Crystals of space group C2/m and their bulk modulus, shear modulus and band gap

This table lists bulk modulus, shear modulus and band gap for 18 crystals of space group C2/m, all calculated with LDA in the unnamed code.

\begin{tabular}{lrrr}
\hline
crystal & bulk modulus (GPa) & shear modulus (GPa) & band gap (eV) \\
\hline
TiNbN2 & 334.20 & 179.83 & 0.0 \\
Ti6C5N & 290.18 & 214.64 & 0.0 \\
Ta2Nb4C3 & 255.75 & 94.84 & 0.0 \\
HfSiGe2O8 & 255.68 & 138.14 & 2.5 \\
WSiGe2O8 & 253.68 & 153.75 & 0.0 \\
SiGe2SnO8 & 249.06 & 140.27 & 2.2 \\
TiO2 & 208.82 & 66.95 & 2.8 \\
HfCd2SnO6 & 200.10 & 59.82 & 2.0 \\
CrAuO2 & 196.49 & 57.64 & 0.3 \\
Co3Ni2Si10 & 196.41 & 85.35 & 0.0 \\
Ca2HfSnO6 & 180.51 & 89.85 & 4.1 \\
HfSnPb2O6 & 179.27 & 77.05 & 2.3 \\
Ga3InCu4O8 & 171.58 & 57.38 & 0.9 \\
TiTaAl2 & 149.39 & 73.36 & 0.0 \\
LaScO3 & 147.95 & 44.33 & 3.1 \\
V2Mn2O7 & 141.57 & 47.46 & 0.0 \\
Cu3Au4PdSn4 & 125.54 & 35.22 & 0.0 \\
GeSn3Se2S6 & 45.95 & 28.41 & 0.2 \\
\hline
\end{tabular}

Sorting by band gap doesn't put shear modulus in any recognisable order here. Take the 4 crystals that contain hafnium: mean band gap 2.7 eV. The others: mean band gap 0.7 eV.